Here we have 10 films with (110) faces that contain carbon, and the table gives their density of states near the Fermi level and work function as we calculate them with PBE in CP2K. Before these calculations, we relax the crystal structures with a different method, PBEsol.

| crystal | crystal structure | film | DOS within 0.2 eV of the Fermi level (states/eV per atom) | work function (eV) |
|---|---|---|---|---|
| TiTaC(110) | Imma | 8.7 Å | 0.63 | 4.021 |
| MoC(110) | zinc blende | 8.2 Å | 0.60 | 4.934 |
| TaVC2(110) | P4/mmm | 8.6 Å | 0.56 | 3.942 |
| NbC(110) | rock salt | 7.9 Å | 0.51 | 3.751 |
| Ti2CN(110) | P4/mmm | 4.2 Å | 0.36 | 3.228 |
| TiTaVC3(110) | I4mm | 8.6 Å | 0.35 | 3.902 |
| ZrTaC2(110) | P4/mmm | 6.8 Å | 0.28 | 3.462 |
| HfC(110) | rock salt | 6.5 Å | 0.27 | 3.322 |
| HfTa2C3(110) | I4/mmm | 9.0 Å | 0.22 | 3.362 |
| ZrHf4C5(110) | C2/m | 12.3 Å | 0.19 | 3.695 |

Work function and density of states near the Fermi level tend to move together here: a larger work function usually comes with a higher density of states near the Fermi level. Compare ZrHf4C5(110) with Ti2CN(110). With 3.695 eV against 3.228 eV, ZrHf4C5(110) has the larger work function, yet its density of states near the Fermi level of 0.19 states/eV per atom comes out lower than the 0.36 states/eV per atom we find for Ti2CN(110). The 3 crystals that contain hafnium have a mean work function of 3.460 eV, and the others have one of 3.891 eV.